## Films that contain sulfur: surface energy and mean nearest-neighbour distance

Each of the 9 films that contain sulfur in the table has its surface energy and mean nearest-neighbour distance listed, as calculated with PET-OMat-S in UPET.

| crystal | crystal structure | film | surface energy (J/m²) | mean nearest-neighbour distance (Å) |
|---|---|---|---|---|
| CdHgSeS(11-20) | P3m1 | 8.5 Å | 0.174 | 2.56 |
| TiSnS4(110) | Imma | 10.2 Å | 0.249 | 2.39 |
| Zn3CdHgS5(11-20) | R3m | 7.8 Å | 0.256 | 2.35 |
| Cd2SeS(11-20) | R-3m | 4.0 Å | 0.296 | 2.54 |
| ZnS(10-10) | wurtzite | 6.7 Å | 0.362 | 2.27 |
| SrS(001) | rock salt | 14.9 Å | 0.381 | 3.00 |
| SnPbSeS(11-20) | R3m | 6.4 Å | 0.390 | 2.66 |
| NiS(101) | P4_2/mmc | 14.2 Å | 0.652 | 2.14 |
| NbS(11-20) | WC type | 6.5 Å | 1.028 | 2.49 |

Sorting the crystals by mean nearest-neighbour distance leaves the surface energies without a clear trend. For the mean nearest-neighbour distance, the two ends of the table are NiS(101) at 2.14 Å and SrS(001) at 3.00 Å.